In a series of GPAW calculations with PBE, the band gap and effective electron mass were determined for 15 crystals that contain zinc, and the table summarizes the outcome. The structures used here were not relaxed in the present calculations but had previously been relaxed with PBEsol. The column giving the mean atomic mass is determined by the formula of each crystal rather than by the calculations. It is known that PBE usually gives band gaps smaller than those found in measurements.

| crystal | band gap (eV) | electron mass (mₑ) | mean atomic mass (u) |
|---|---|---|---|
| ZnCd3HgSe5 (Cm) | 0.32 | 0.040 | 99.8 |
| Zn5HgTe4Se2 (P3m1) | 0.42 | 0.064 | 99.7 |
| Zn4BeCdHg2Te4Se4 (Fmm2) | 0.47 | 0.066 | 100.7 |
| ZnCdHg2S4 (Pm) | 0.45 | 0.072 | 88.4 |
| MgZnHgTe3 (C222_1) | 0.90 | 0.085 | 112.2 |
| Zn4Te3Se (P-43m) | 1.14 | 0.094 | 90.4 |
| Zn2AsI (P3m1) | 0.35 | 0.132 | 83.1 |
| Zn4Be2Se3S3 (Cm) | 2.28 | 0.184 | 51.1 |
| Zn2AlGa2InO8 (Pm) | 1.55 | 0.228 | 38.6 |
| Zn2SiSnO6 (R3) | 2.41 | 0.258 | 37.4 |
| MgZnGe2O6 (R3) | 3.02 | 0.283 | 33.1 |
| ZnAlGaO4 (Imma) | 3.26 | 0.292 | 32.3 |
| Zn4SiGeO8 (I-4) | 2.41 | 0.297 | 35.0 |
| ZnSiN2 (R-3m) | 2.31 | 0.430 | 30.4 |
| ZnBe3SO3 (Pm) | 1.52 | 0.433 | 21.6 |

The mean atomic mass and the effective electron mass broadly move in opposite directions, so that crystals whose mean atomic mass is higher usually have a smaller effective electron mass. An exception to the trend appears when MgZnHgTe3 is compared with Zn5HgTe4Se2. The mean atomic mass of MgZnHgTe3, 112.2 u, is higher than that of Zn5HgTe4Se2, 99.7 u, and still its effective electron mass is larger, 0.085 mₑ against 0.064 mₑ. The calculated effective electron mass reaches its largest value for ZnBe3SO3, namely 0.433 mₑ, and its smallest for ZnCd3HgSe5, namely 0.040 mₑ. The 5 crystals that contain mercury have a mean effective electron mass of 0.065 mₑ, while the remaining crystals average 0.263 mₑ.